Worked example: band gap and surface energy of films with (100) faces that contain sulfur

The table lists the band gap and surface energy of 10 films with (100) faces that contain sulfur. All values were calculated with PBEsol in VASP 6.6.1.

<table>
<tr><th>crystal</th><th>crystal structure</th><th>film</th><th>band gap (eV)</th><th>surface energy (J/m²)</th></tr>
<tr><td>Sr2CoCu2S2O2(100)</td><td>I4/mmm</td><td>3.8 Å</td><td>0.0</td><td>0.8</td></tr>
<tr><td>GaAg2BS4(100)</td><td>I-4</td><td>13.7 Å</td><td>1.0</td><td>0.7</td></tr>
<tr><td>In2SeS(100)</td><td>Pmn2_1</td><td>6.1 Å</td><td>0.7</td><td>0.6</td></tr>
<tr><td>LiZnPS4(100)</td><td>I-4</td><td>8.6 Å</td><td>2.6</td><td>0.3</td></tr>
<tr><td>Li2GePbS4(100)</td><td>I-42m</td><td>16.2 Å</td><td>1.9</td><td>0.4</td></tr>
<tr><td>Cs2S3(100)</td><td>Cmc2_1</td><td>11.4 Å</td><td>1.5</td><td>0.2</td></tr>
<tr><td>LiCuS2(100)</td><td>Pnnm</td><td>8.8 Å</td><td>0.6</td><td>0.3</td></tr>
<tr><td>Pd4S(100)</td><td>P-42_1c</td><td>5.1 Å</td><td>0.0</td><td>1.2</td></tr>
<tr><td>PbS2(100)</td><td>I4/mcm</td><td>12.1 Å</td><td>0.3</td><td>0.4</td></tr>
<tr><td>K2S3(100)</td><td>Cmc2_1</td><td>3.6 Å</td><td>1.9</td><td>0.3</td></tr>
</table>

Crystals with a larger band gap mostly have a lower surface energy. GaAg2BS4(100) has a larger band gap than PbS2(100) (1.0 eV against 0.3 eV). Yet its surface energy is higher: 0.7 J/m² against 0.4 J/m².

Split the table in two. The 3 crystals that contain lithium have a mean surface energy of 0.3 J/m². The rest have 0.6 J/m². The surface energy ranges from 0.2 J/m² for Cs2S3(100) to 1.2 J/m² for Pd4S(100).